The table below gives the band gap and electron affinity of 10 films with (11-20) faces that contain phosphorus, all calculated with revTPSS in VASP. Before these calculations, the structures were relaxed with PBEsol.

```
crystal           crystal structure    film  band gap (eV)  electron affinity (eV)
AsP(11-20)                      R3m   9.1 Å            0.2                   4.752
Na4HgP2(11-20)                 R-3m  12.4 Å            0.8                   2.676
AlBP2(11-20)                    R3m   7.0 Å            0.9                   4.552
Ga5As2P3(11-20)                 R3m   3.9 Å            1.7                   3.678
In2AsP(11-20)                  P3m1   8.4 Å            1.5                   3.780
Ga5As4P(11-20)                  R3m   6.0 Å            0.2                   4.890
Al2InAsP2(11-20)               P3m1   8.0 Å            1.2                   4.178
Cd2PI(11-20)                   P3m1   4.3 Å            2.5                   3.192
Al2AsP(11-20)                   R3m   9.9 Å            0.8                   4.708
In3AsP2(11-20)                 P3m1   8.4 Å            1.3                   3.842
```

There is a general tendency for the electron affinity to be smaller in crystals with a larger band gap. The tendency does not hold for In3AsP2(11-20) and Na4HgP2(11-20). With a band gap of 1.3 eV, In3AsP2(11-20) exceeds Na4HgP2(11-20) (0.8 eV), while its electron affinity of 3.842 eV is larger than the 2.676 eV of Na4HgP2(11-20). The electron affinity ranges from 2.676 eV for Na4HgP2(11-20) to 4.890 eV for Ga5As4P(11-20). Among the entries, 7 crystals contain arsenic. Their mean electron affinity is 4.261 eV, while that of the others is 3.473 eV.